Summary of computed effective electron mass, bulk modulus and lattice parameter a for crystals of space group I-4

Listed below are the effective electron mass, bulk modulus and lattice parameter a of 9 crystals of space group I-4, each computed at the r2SCAN level with GPAW.

```
crystal,electron mass (mₑ),bulk modulus (GPa),a (Å)
Be2GeSnP4,0.4,85,5.3022
Be2SiGeAs4,0.3,81,5.3747
ZnAlCdAgS4,0.2,70,5.6989
Ga4Ge2SeS,0.1,64,5.6632
Ga4SiGeSe2,0.1,64,5.7127
AlGaAg2Te4,0.1,47,6.3577
NaAl2AgSe4,0.2,46,6.2529
In2CdSe4,0.1,31,5.9280
GeSnS4,0.4,20,5.7962
```

Of the crystals in the table, Be2GeSnP4 had the highest bulk modulus (85 GPa) and GeSnS4 the lowest bulk modulus (20 GPa). The lattice parameter a tended to be smaller where the bulk modulus was higher, with some exceptions. Compared with GeSnS4, AlGaAg2Te4 had a higher bulk modulus (47 GPa against 20 GPa) but a larger lattice parameter a (6.3577 Å against 5.7962 Å), contrary to the trend.